## Minimum direct gaps in a set of crystals that contain phosphorus

For this report, the minimum direct gaps of 7 crystals that contain phosphorus were calculated with PBE using FLEUR MaX-R8.1, and the results are collected in the following table. The crystal structures used here had already been relaxed with PBEsol before these calculations were carried out. It should be said that the mean atomic mass does not come from the calculations but simply from the formula of each crystal.

| crystal | minimum direct gap (eV) | mean atomic mass (u) |
|---|---|---|
| ZnSnAsP (I2_12_12_1) | 0.389 | 72.5 |
| AlGaSbP (P3m1) | 0.276 | 62.4 |
| Ga2InP3 (I-4m2) | 1.233 | 57.9 |
| AlInP2 (P-4m2) | 1.763 | 50.9 |
| AlGaInP3 (Imm2) | 1.517 | 50.7 |
| Al4As3P (Amm2) | 1.416 | 45.5 |
| LiMgP (Pnma) | 1.528 | 20.7 |

In most cases, the crystals with a larger minimum direct gap are the ones whose mean atomic mass is lower, so the two properties tend to change in opposite directions. AlInP2 does not follow this trend, however: its minimum direct gap is larger than that of Al4As3P (1.763 eV against 1.416 eV), yet its mean atomic mass, 50.9 u, is higher than the 45.5 u of Al4As3P. A useful comparison is between AlGaInP3 and LiMgP: their minimum direct gap is very similar at 1.517 eV and 1.528 eV, while their mean atomic mass is clearly different at 50.7 u and 20.7 u. The minimum direct gap ranges from 0.276 eV for AlGaSbP, which has the smallest minimum direct gap, up to 1.763 eV for AlInP2, which has the largest minimum direct gap.